This table gives formation energies for 8 crystals that contain indium. The values are not measured. They were calculated with PBE, using Quantum ESPRESSO. The mean atomic mass follows from the chemical formula alone, so it is not a calculated result.

```
crystal       structure  formation energy (eV/atom)  mean atomic mass (u)
NbInO4             Cmmm                       −2.20                 45.29
YGaInN3              Cc                       −0.61                 52.58
ZnIn4CdO8         F-43m                       −1.47                 54.65
TiInAs2            P3m1                       −0.21                 78.13
In5As4P             R3m                       −0.24                 90.48
AlIn3Sb2As2         R3m                       −0.17                 95.60
In3AuAs3P          Amm2                       −0.08                 99.65
In2Au2SbAs2P       Pmm2                        0.04                115.77
```

As a rule of thumb for this table, the higher the mean atomic mass, the higher the formation energy. Not every pair of crystals follows it. The tendency does not hold for ZnIn4CdO8 and YGaInN3. For ZnIn4CdO8, the mean atomic mass is 54.65 u and the formation energy is −1.47 eV/atom. For YGaInN3, they are 52.58 u and −0.61 eV/atom. So ZnIn4CdO8 has the higher mean atomic mass but the lower formation energy.

The mean formation energy is −0.13 eV/atom for the 5 crystals that contain arsenic and −1.43 eV/atom for the crystals that do not. The formation energy is highest for In2Au2SbAs2P, at 0.04 eV/atom, and lowest for NbInO4, at −2.20 eV/atom.